The values in the table are computed ones: the ionisation energy, surface energy, electron affinity and band gap of 12 films that contain oxygen, from PBEsol runs in VASP.

| crystal | crystal structure | film | ionisation energy (eV) | surface energy (J/m²) | electron affinity (eV) | band gap (eV) |
|---|---|---|---|---|---|---|
| ZrTiO4(001) | P2_1 | 5.1 Å | 4.467 | 2.30 | 1.84 | 2.6 |
| ZrHfO4(010) | Pmmn | 5.4 Å | 4.730 | 1.84 | 2.21 | 2.5 |
| ZrO2(110) | I4_1/amd | 4.2 Å | 5.297 | 1.80 | 2.55 | 2.7 |
| Sc2O3(11-20) | R-3 | 8.1 Å | 6.394 | 1.41 | 2.74 | 3.7 |
| NaNiO2(100) | C2/m | 5.0 Å | 6.474 | 0.82 | 6.23 | 0.2 |
| ScTaO4(001) | P2/c | 7.7 Å | 6.525 | 1.52 | 3.54 | 3.0 |
| AlGaO3(11-20) | R3m | 7.7 Å | 6.785 | 1.56 | 4.65 | 2.1 |
| TaAlO4(001) | C2/m | 12.3 Å | 6.892 | 0.89 | 3.02 | 3.9 |
| BeO(10-10) | wurtzite | 9.3 Å | 7.090 | 1.52 | 1.36 | 5.7 |
| RbReO4(001) | I4_1/a | 9.7 Å | 7.561 | 0.14 | 3.28 | 4.3 |
| NaReO4(001) | I4_1/a | 8.7 Å | 8.047 | 0.19 | 4.55 | 3.5 |
| SiO2(100) | rutile | 14.7 Å | 8.555 | 1.33 | 3.90 | 4.7 |

If you compare two crystals from the table, the one with the higher ionisation energy usually has the lower surface energy. The tendency does not hold for BeO(10-10) and NaNiO2(100). The ionisation energy of BeO(10-10) is higher, 7.090 eV compared with 6.474 eV, but its surface energy, 1.52 J/m², is higher than that of NaNiO2(100), 0.82 J/m². The highest surface energy belongs to ZrTiO4(001) (2.30 J/m²), the lowest surface energy to RbReO4(001) (0.14 J/m²). Of the crystals in the table, 3 contain zirconium. Their mean surface energy is 1.98 J/m², while the others have a mean of 1.04 J/m².